Density and mean nearest-neighbour distance across crystals of two elements

We calculate the density and mean nearest-neighbour distance of 12 crystals of two elements with SCAN in GPAW and collect the values in the table below. The formula alone fixes the mean atomic mass, so it is not a calculated result.

| crystal | structure | density (g/cm³) | mean nearest-neighbour distance (Å) | mean atomic mass (u) |
|---|---|---|---|---|
| MgSc | CsCl type | 2.48 | 3.11 | 35 |
| SiGe | Imm2 | 3.93 | 2.37 | 50 |
| GaRu | CsCl type | 10.65 | 2.59 | 85 |
| HfRu3 | Cu3Au type | 13.41 | 2.76 | 120 |
| Nb3Ir | Pm-3n | 11.66 | 2.64 | 118 |
| MgAu | CsCl type | 10.76 | 2.81 | 111 |
| K3Li | Fm-3m | 0.91 | 4.20 | 31 |
| CdTe | rock salt | 7.21 | 3.02 | 120 |
| CaPb3 | Cu3Au type | 9.43 | 3.45 | 165 |
| ScRu | CsCl type | 7.47 | 2.76 | 73 |
| SiC | P6_3mc | 3.21 | 1.89 | 20 |
| InAs | wurtzite | 5.60 | 2.63 | 95 |

K3Li shows the lowest density, 0.91 g/cm³, and HfRu3 the highest, 13.41 g/cm³. In most pairs of crystals, the one with the higher mean atomic mass also has the higher density. CdTe and GaRu go against this tendency: CdTe has the higher mean atomic mass (120 u against 85 u), yet its density is lower (7.21 g/cm³ against 10.65 g/cm³). We compare the two factors of the density. The mean atomic mass of CdTe is higher, which raises its density, but its volume per atom of 27.63 Å³ exceeds the 13.31 Å³ of GaRu by enough that CdTe is still the less dense crystal. We split the table: the 3 crystals that contain ruthenium average 10.51 g/cm³ in density, the others 6.13 g/cm³.